Minimum direct gap, mean nearest-neighbour distance and surface energy, films that contain antimony

Calculated minimum direct gap, mean nearest-neighbour distance and surface energy of 16 films that contain antimony. Method PBE, program VASP.

```
crystal              crystal structure    film  minimum direct gap (eV)  mean nearest-neighbour distance (Å)  surface energy (J/m²)
CsSbF6(11-20)                      R-3  12.2 Å                    4.973                               2.0752                  0.070
NaSbO3(10-11)                      R-3   4.5 Å                    2.344                               2.0053                  0.776
Li3Zn2SbO6(010)                   C2/m   4.6 Å                    2.099                               1.9650                  0.920
AlSb(10-10)                   wurtzite   3.8 Å                    2.043                               2.6551                  0.417
SrSb2O6(11-20)                   P-31m  10.7 Å                    1.970                               2.0377                  1.120
In2SbP(11-20)                     P3m1   4.4 Å                    1.637                               2.5945                  0.278
Ga2In3Sb2As3(11-20)                R3m   4.4 Å                    1.500                               2.5819                  0.311
Al2In3SbAs4(11-20)                 R3m   8.6 Å                    1.022                               2.5762                  0.413
Ga5SbAs4(11-20)                    R3m   8.3 Å                    1.007                               2.4949                  0.484
Al2In3Sb3As2(11-20)                R3m   8.9 Å                    0.979                               2.6568                  0.369
Li3Sb(110)                       Fm-3m  18.5 Å                    0.944                               2.7622                  0.537
GaAlSb2(11-20)                     R3m  11.0 Å                    0.612                               2.6799                  0.511
GaInSb2(11-20)                     R3m  11.4 Å                    0.456                               2.7286                  0.373
AgSbTeSe(11-20)                   P3m1   6.4 Å                    0.393                               2.6769                  0.226
KSb2(010)                         C2/m   8.4 Å                    0.377                               3.0830                  0.262
BiSb(11-20)                        R3m  11.2 Å                    0.309                               2.9308                  0.378
```

Mostly, a crystal with a larger mean nearest-neighbour distance has a smaller minimum direct gap. For AlSb(10-10) the mean nearest-neighbour distance is larger than for Ga5SbAs4(11-20) (2.6551 Å, 2.4949 Å), but the minimum direct gap is larger (2.043 eV, 1.007 eV).